## Screening of crystals of space group P4mm: density of states near the Fermi level and Fermi velocity

Listed below are the density of states near the Fermi level and Fermi velocity of 9 crystals of space group P4mm, as obtained from calculations at the LDA level with SIESTA 5.4.2. All structures were first relaxed using rev-vdW-DF2, and the present calculations were performed on these relaxed structures. The mean atomic mass requires no calculation of the kind reported here, since it is fixed by the chemical formula.

```json
[
  {"crystal": "Fe2TeSe", "DOS within 0.2 eV of the Fermi level (states/eV per atom)": 0.940, "mean atomic mass (u)": 79.6, "mean Fermi velocity (×10⁵ m/s)": 2.4},
  {"crystal": "InFePBr", "DOS within 0.2 eV of the Fermi level (states/eV per atom)": 0.836, "mean atomic mass (u)": 70.4, "mean Fermi velocity (×10⁵ m/s)": 2.4},
  {"crystal": "Fe2PBr", "DOS within 0.2 eV of the Fermi level (states/eV per atom)": 0.712, "mean atomic mass (u)": 55.6, "mean Fermi velocity (×10⁵ m/s)": 2.5},
  {"crystal": "Mn2TeSe", "DOS within 0.2 eV of the Fermi level (states/eV per atom)": 0.683, "mean atomic mass (u)": 79.1, "mean Fermi velocity (×10⁵ m/s)": 2.6},
  {"crystal": "Fe2SeS", "DOS within 0.2 eV of the Fermi level (states/eV per atom)": 0.633, "mean atomic mass (u)": 55.7, "mean Fermi velocity (×10⁵ m/s)": 2.7},
  {"crystal": "CuSnO2", "DOS within 0.2 eV of the Fermi level (states/eV per atom)": 0.458, "mean atomic mass (u)": 53.6, "mean Fermi velocity (×10⁵ m/s)": 3.0},
  {"crystal": "AlInPBr", "DOS within 0.2 eV of the Fermi level (states/eV per atom)": 0.385, "mean atomic mass (u)": 63.2, "mean Fermi velocity (×10⁵ m/s)": 4.5},
  {"crystal": "MnGeO2", "DOS within 0.2 eV of the Fermi level (states/eV per atom)": 0.342, "mean atomic mass (u)": 39.9, "mean Fermi velocity (×10⁵ m/s)": 3.5},
  {"crystal": "GaInO2", "DOS within 0.2 eV of the Fermi level (states/eV per atom)": 0.255, "mean atomic mass (u)": 54.1, "mean Fermi velocity (×10⁵ m/s)": 2.7}
]
```

With a density of states near the Fermi level of 0.940 states/eV per atom, Fe2TeSe stands at the top of the set. GaInO2 stands at the bottom, with 0.255 states/eV per atom. In the majority of cases, the crystals of higher Fermi velocity are those of lower density of states near the Fermi level. One departure from the trend concerns AlInPBr and GaInO2. With 4.5 ×10⁵ m/s against 2.7 ×10⁵ m/s, AlInPBr has the higher Fermi velocity, but its density of states near the Fermi level (0.385 states/eV per atom) is higher than that of GaInO2 (0.255 states/eV per atom). Of the crystals in the table, 4 contain iron. Their density of states near the Fermi level averages 0.780 states/eV per atom, against 0.425 states/eV per atom for the others.